# Calculated effective electron mass, effective hole mass and band gap, crystals that contain selenium

This entry records the effective electron mass, effective hole mass and band gap of 9 crystals that contain selenium. The values came from LDA calculations run in VASP. Geometry: relaxed with PBE prior to the calculations recorded here. The mean atomic mass was added from the formula and did not come from the calculations.

```json
[
  {"crystal": "ZnCd4Se5", "structure": "Imm2", "mean atomic mass (u)": 91.0, "electron mass (mₑ)": 0.035, "hole mass (mₑ)": 0.1, "band gap (eV)": 0.31},
  {"crystal": "Al2CuAgSe4", "structure": "Pc", "mean atomic mass (u)": 67.7, "electron mass (mₑ)": 0.101, "hole mass (mₑ)": 0.3, "band gap (eV)": 0.70},
  {"crystal": "Al2CuAgSe4", "structure": "I-4", "mean atomic mass (u)": 67.7, "electron mass (mₑ)": 0.101, "hole mass (mₑ)": 0.3, "band gap (eV)": 0.73},
  {"crystal": "MgZnSe2", "structure": "P6_3mc", "mean atomic mass (u)": 61.9, "electron mass (mₑ)": 0.114, "hole mass (mₑ)": 0.3, "band gap (eV)": 1.33},
  {"crystal": "In4Te2SeS", "structure": "Pm", "mean atomic mass (u)": 103.2, "electron mass (mₑ)": 0.215, "hole mass (mₑ)": 1.0, "band gap (eV)": 0.62},
  {"crystal": "MgPbSeS", "structure": "R3m", "mean atomic mass (u)": 85.6, "electron mass (mₑ)": 0.365, "hole mass (mₑ)": 1.0, "band gap (eV)": 1.62},
  {"crystal": "Na2SeO", "structure": "P31m", "mean atomic mass (u)": 35.2, "electron mass (mₑ)": 0.402, "hole mass (mₑ)": 2.1, "band gap (eV)": 0.41},
  {"crystal": "Sn2Pb4TeSeS4", "structure": "Amm2", "mean atomic mass (u)": 116.8, "electron mass (mₑ)": 0.412, "hole mass (mₑ)": 0.7, "band gap (eV)": 0.72},
  {"crystal": "Si3Se2O4", "structure": "C2", "mean atomic mass (u)": 34.0, "electron mass (mₑ)": 0.427, "hole mass (mₑ)": 1.3, "band gap (eV)": 2.33}
]
```

A larger effective hole mass tended to go with a larger effective electron mass in this table. In4Te2SeS and Sn2Pb4TeSeS4 were one exception. Although In4Te2SeS had the larger effective hole mass (1.0 mₑ, against 0.7 mₑ for Sn2Pb4TeSeS4), its effective electron mass of 0.215 mₑ was smaller than the 0.412 mₑ of Sn2Pb4TeSeS4. Si3Se2O4 came out with the largest effective electron mass (0.427 mₑ), while ZnCd4Se5 had the smallest effective electron mass (0.035 mₑ).